## A survey of bulk modulus and Debye temperature in crystals of space group P-43m

This table gathers the bulk modulus and Debye temperature of 13 crystals of space group P-43m, all computed at the PET-OMat-S level with UPET.

```
crystal	bulk modulus (GPa)	elastic Debye temperature (K)
Hg4TeS3	43.7	154.4
Cd3HgSe4	43.5	169.4
MnPtSb	100.4	195.4
MgZn3Te4	40.2	203.6
YSc3Pt4Bi4	87.0	235.9
MgZn7Si4	63.0	267.6
TaSi3Ge4	68.2	272.5
Al3GaSb4	48.7	273.0
Zr4Co4Bi3Sb	116.8	338.0
Ta3SiC4	198.6	340.4
V4Ni4Si3Sn	153.3	472.5
VMn3Fe4Co4Si4	208.8	550.9
WSi3C4	199.8	611.9
```

The bulk modulus ranges from 40.2 GPa for MgZn3Te4 to 208.8 GPa for VMn3Fe4Co4Si4. There is a general tendency for the Debye temperature to be higher where the bulk modulus is higher.

The tendency does not hold everywhere. For MnPtSb, the bulk modulus is 100.4 GPa, above the 48.7 GPa of Al3GaSb4, but the Debye temperature of MnPtSb, 195.4 K, is lower than that of Al3GaSb4, 273.0 K. Those 6 crystals that contain silicon average 148.6 GPa in bulk modulus, while the remaining ones average 68.6 GPa.